**Point defects in crystals that contain nitrogen: defect formation energy, outward shift of the neighbours and maximum shift of a host atom**

We calculated the defect formation energy, outward shift of the neighbours and maximum shift of a host atom of 8 point defects in crystals that contain nitrogen. The method was MACE-MPA-0, and the program was MACE.

| crystal | crystal structure | defect | defect formation energy (eV) | mean outward shift of neighbours (Å) | max. shift of a host atom (Å) |
|---|---|---|---|---|---|
| Si3N4 | P31c | Si-on-N antisite (site 4 of 4), cell of 28 atoms | 4.20 | 0.10 | 0.1 |
| Zr3Hf2TiN6 | P3m1 | Hf vacancy (site 2 of 2), cell of 47 atoms | 2.99 | 0.10 | 0.1 |
| HfTiN2 | C2 | Hf vacancy (site 3 of 3), cell of 35 atoms | 2.73 | 0.05 | 0.1 |
| TaNbN2 | P-6 | Ta vacancy (3-fold site), cell of 35 atoms | 1.94 | 0.04 | 0.2 |
| Hf2NbCN2 | P3m1 | C vacancy, cell of 23 atoms | 1.53 | 0.04 | 0.0 |
| TaMoN2 | P3m1 | Mo-on-Ta antisite (site 2 of 2), cell of 32 atoms | 1.27 | 0.00 | 0.0 |
| SiGe3Sn2N8 | C2/m | N vacancy (next to 1 Ge, 1 Si and 2 Sn), cell of 27 atoms | 1.56 | -0.03 | 0.4 |
| Ga3In2N5 | R3m | Ga-on-In antisite (site 2 of 2), cell of 30 atoms | -1.50 | -0.17 | 0.2 |

The outward shift of the neighbours generally increases with the defect formation energy. This holds for most, though not necessarily all, of the crystals. The trend does not hold for the N vacancy in SiGe3Sn2N8 and the C vacancy in Hf2NbCN2. The N vacancy in SiGe3Sn2N8 has a higher defect formation energy than the C vacancy in Hf2NbCN2 (1.56 eV and 1.53 eV). Its outward shift of the neighbours of -0.03 Å is still smaller than the 0.04 Å of the C vacancy in Hf2NbCN2.

Defect energies are given for neutral defects. The reference for exchanged atoms is the pure elements.